Results for crystals that contain oxygen: minimum optical phonon frequency, formation energy, maximum zone-centre phonon frequency without LO shift and density

Here the calculated minimum optical phonon frequency, formation energy, maximum zone-centre phonon frequency without LO shift and density are shown for 7 crystals that contain oxygen. The values come from PBE+D4 calculations carried out in CP2K.

```
crystal	structure	min. optical phonon at Γ (cm⁻¹)	formation energy (eV/atom)	max. phonon at Γ, no LO shift (cm⁻¹)	density (g/cm³)
Rb3K3Ag2O2	P4mm	32.75	-0.4826	278	3.102
CaCuSeO	Pmmm	-160.67	-1.0318	393	4.470
CaCuTeO	Pmmm	-148.43	-0.6792	383	4.559
CuO	P4_2/mmc	167.44	-0.5782	536	5.959
LuGaO3	Cm	66.41	-2.5480	735	6.070
BaBiIO2	Cmcm	56.35	-1.9803	505	6.527
BiSbO4	P2_1/c	46.61	-1.0670	705	7.163
```

- In this table, a higher maximum zone-centre phonon frequency without LO shift mostly goes along with a higher density.
- CaCuTeO and CaCuSeO are one counterexample. The maximum zone-centre phonon frequency without LO shift of CaCuSeO (393 cm⁻¹) is higher than that of CaCuTeO (383 cm⁻¹), but the density of CaCuSeO (4.470 g/cm³) is lower than that of CaCuTeO (4.559 g/cm³).
- Looking at the density column, BiSbO4 comes out on top with 7.163 g/cm³ and Rb3K3Ag2O2 at the bottom with 3.102 g/cm³.

A frequency below zero in the phonon table is the usual way of writing an imaginary frequency, and it signals that the structure is not stable in this form.